Using VASP, we computed the effective electron mass and effective hole mass of 6 crystals of space group R3m at the SCAN level. The results are listed in the table. The geometries underlying these results were relaxed with PBE+D3(BJ) in a preceding step. The mean atomic mass is determined by the composition and is therefore not an outcome of the calculations.

```
crystal    mean atomic mass (u)  electron mass (mₑ)  hole mass (mₑ)
Zr2BrN2Cl                    54               0.805           0.991
Al2SeS                       41               0.506           0.531
Sc2TeSe2                     75               0.440           0.439
Bi3SbS6                      94               0.221           0.318
In2SeS                       85               0.122           0.218
BiSbTeSe2                   123               0.129           0.111
```

The largest effective electron mass in the table belongs to Zr2BrN2Cl (0.805 mₑ) and the smallest effective electron mass to In2SeS (0.122 mₑ). The effective electron mass and the effective hole mass are positively correlated: where the effective electron mass is larger, the effective hole mass is usually larger too. This trend is not without exceptions. BiSbTeSe2 has a larger effective electron mass than In2SeS (0.129 mₑ against 0.122 mₑ), yet its effective hole mass is smaller (0.111 mₑ against 0.218 mₑ).